We calculated the elastic constant C33, shear modulus and elastic constant C12 of 16 crystals of three elements with PET-OMat-S, using UPET 0.3.1, and collected the results in the table. The mean atomic mass is not a calculated result. It follows directly from the formula.

```
crystal             C33 (GPa)  shear modulus (GPa)  C12 (GPa)  mean atomic mass (u)
AgAu4Pd (P-6m2)         234.8                   17      132.5                   167
LaMgTl (P-62m)           82.2                   29       28.4                   123
Zr2AgPt (P4/mmm)        141.5                   16      128.4                   121
GaAg6Sn (P-6m2)          94.8                   10       72.4                   104
IrRu3Ge4 (R3)           282.2                   54      120.0                    98
InBiN2 (R-3m)           246.9                   58      104.9                    88
GdGa8Ru4 (I4/mmm)       192.3                   57       83.2                    86
PbSnS3 (R3m)              5.3                    9       17.6                    84
Fe5Pd3Rh2 (P4/mmm)      230.2                   67       35.4                    80
Al5Sb4As (R3m)          104.5                   29       31.8                    70
ZrSiGe2 (P3m1)          181.8                   18       64.4                    66
TiNbCo6 (P4/mmm)        275.3                  103      160.4                    62
CoNiB2 (P4/mmm)         345.2                   52      260.9                    35
TiCrN2 (P-3m1)          336.5                  137      134.2                    32
Si6GeC7 (R3m)           508.6                  177       96.2                    23
Be3CoO4 (I-42m)         249.2                   97      125.3                    19
```

Among these crystals, PbSnS3 has the lowest elastic constant C12 (17.6 GPa) and CoNiB2 the highest (260.9 GPa). There is a clear tendency in the table. Crystals whose elastic constant C33 is higher usually have an elastic constant C12 that is higher. An exception is Si6GeC7: its elastic constant C33 is higher than that of AgAu4Pd (508.6 GPa against 234.8 GPa), yet its elastic constant C12 is lower (96.2 GPa against 132.5 GPa). Take one more pair, InBiN2 and Zr2AgPt. The elastic constant C33 is 246.9 GPa for InBiN2 and 141.5 GPa for Zr2AgPt, so InBiN2 has the higher elastic constant C33. Still, the elastic constant C12 of InBiN2 (104.9 GPa) is lower than that of Zr2AgPt (128.4 GPa). Averaged over the 3 crystals that contain cobalt, the elastic constant C12 is 182.2 GPa. The remaining crystals average 80.7 GPa.